# Mean nearest-neighbour distance and density of crystals that contain nickel

We calculate the mean nearest-neighbour distance and density of 11 crystals that contain nickel. We use r2SCAN+rVV10 and run the calculations in the unnamed plane-wave code. The table below shows the results.

```
crystal       structure  mean nearest-neighbour distance (Å)  density (g/cm³)
In3NiAg            P3m1                                2.689              8.7
In2NiCu7Ag2        Pmm2                                2.598              9.6
Ta2Ni3           P4/nmm                                2.567             13.4
Nb2VNi             Ama2                                2.514              8.2
GaNi3        Cu3Au type                                2.494              9.3
Ni3Ge        Cu3Au type                                2.489              9.5
GaNi9Ge2          P-3m1                                2.485              9.4
TiNiSi            P-62m                                2.407              5.8
NiCu2          fluorite                                2.331              7.9
Ni2SiGe          Pmc2_1                                2.286              7.2
NbNiO4             P2/c                                1.884              5.9
```

The mean nearest-neighbour distance of In3NiAg is 2.689 Å. This is the largest value here. The smallest value belongs to NbNiO4, at 1.884 Å. The density and the mean nearest-neighbour distance tend to rise together. A higher density usually goes with a larger mean nearest-neighbour distance. An exception is Ni3Ge against In3NiAg. Its density is higher (9.5 g/cm³ against 8.7 g/cm³), yet its mean nearest-neighbour distance is smaller (2.489 Å against 2.689 Å). We see the same break with GaNi9Ge2 and Nb2VNi. For GaNi9Ge2, the density is 9.4 g/cm³ and the mean nearest-neighbour distance is 2.485 Å. For Nb2VNi, the density is 8.2 g/cm³ and the mean nearest-neighbour distance is 2.514 Å. So GaNi9Ge2 has the higher density, yet its mean nearest-neighbour distance is smaller. Compare TiNiSi with NbNiO4. The density is almost equal (5.8 g/cm³ and 5.9 g/cm³). The mean nearest-neighbour distance is not (2.407 Å and 1.884 Å).